## Results for point defects in crystals that contain yttrium: maximum shift of a host atom and maximum atomic spin moment

The table lists the maximum shift of a host atom and maximum atomic spin moment of 11 point defects in crystals that contain yttrium, which we calculate with PBE in the unnamed plane-wave code.

```
crystal     crystal structure                                            defect  max. shift of a host atom (Å)  max. spin moment of an atom (μB)
YTaO4                    P2_1                  Y interstitial, cell of 25 atoms                           0.51                             0.172
Ba2YInTe5              Cmc2_1               Te-on-In antisite, cell of 36 atoms                           0.19                             0.270
LaYTa2O8                   C2  Y-on-Ta antisite (site 1 of 2), cell of 24 atoms                           0.33                             0.361
LuYAl2O6                 Imm2                      Al vacancy, cell of 39 atoms                           0.29                             0.392
YGa9In2N12                 P1        Ga vacancy (site 4 of 9), cell of 23 atoms                           0.28                             0.528
YNiO3                    Pnma                       Y vacancy, cell of 39 atoms                           0.21                             0.578
Y2O3                     C2/m         Y vacancy (site 2 of 3), cell of 29 atoms                           0.39                             0.615
Y2Si2O7                  C2/m                      Si vacancy, cell of 32 atoms                           0.59                             0.906
LaYNb2O8                   C2        Nb vacancy (site 2 of 2), cell of 23 atoms                           0.53                             0.985
EuY2Se4                 I-42d                      Eu vacancy, cell of 27 atoms                           0.13                             6.541
GdYSb2                   R-3m                Gd-on-Y antisite, cell of 28 atoms                           0.01                             6.958
```

No clear tendency connects maximum atomic spin moment and maximum shift of a host atom in the table. The Gd-on-Y antisite in GdYSb2 gives the smallest maximum shift of a host atom we find in this table, 0.01 Å, while the Si vacancy in Y2Si2O7 gives the largest maximum shift of a host atom, 0.59 Å.